This table gives density of states near the Fermi level and net spin moment per atom for 9 crystals that contain titanium. They were computed in Quantum ESPRESSO at the PBE level. Before these calculations, all structures had been relaxed with PBEsol. The mean atomic mass is not a calculated result but follows from the formula.

| crystal | DOS within 0.2 eV of the Fermi level (states/eV per atom) | net moment per atom (μB) | mean atomic mass (u) |
|---|---|---|---|
| TiNbPb2O6 (P4/mmm) | 0.243 | 0.000 | 65.1 |
| Ba2TiRuO6 (Pmm2) | 0.368 | 0.057 | 52.0 |
| TiNbO4 (I-4m2) | 0.568 | 0.095 | 34.1 |
| TiAl3O6 (R3) | 0.439 | 0.100 | 22.5 |
| Ti2NbO6 (C222) | 0.466 | 0.101 | 31.6 |
| TiAl3N4 (Pm) | 0.326 | 0.121 | 23.1 |
| TiAlCoRh (Pmmm) | 0.652 | 0.148 | 59.2 |
| TiNbO4 (P-4m2) | 0.688 | 0.154 | 34.1 |
| Ti3Ga (Fm-3m) | 1.129 | 0.403 | 53.3 |

Across the table, the net spin moment per atom tends to be larger in crystals whose density of states near the Fermi level is higher. TiNbO4 (I-4m2) and TiAl3N4 go against this tendency. The density of states near the Fermi level of TiNbO4 (I-4m2) is higher (0.568 states/eV per atom against 0.326 states/eV per atom), yet its net spin moment per atom is smaller: 0.095 μB against 0.121 μB. The 6 crystals that contain oxygen have a mean net spin moment per atom of 0.085 μB, the others one of 0.224 μB. The largest net spin moment per atom in the table belongs to Ti3Ga, at 0.403 μB, and the smallest to TiNbPb2O6, at 0.000 μB.